Below are calculated values of mean nearest-neighbour distance, density and band gap for 6 crystals of space group R3m. All calculations used SCAN in VASP 6.6.1.

```
crystal	mean nearest-neighbour distance (Å)	density (g/cm³)	band gap (eV)
V2AlC	2.1827	4.964	0.0
Mg2TeSe	2.6263	3.574	2.3
Ta2AlC	2.3306	11.820	0.0
Nb2AlC	2.3461	6.466	0.0
AlInAs2	2.4961	4.768	0.9
V2NiRuSi2	2.3714	6.195	0.4
```

Mean band gap: 0.0 eV for the 3 crystals that contain carbon, 1.2 eV for the rest. As a rule, the band gap is larger for the crystals whose mean nearest-neighbour distance is larger.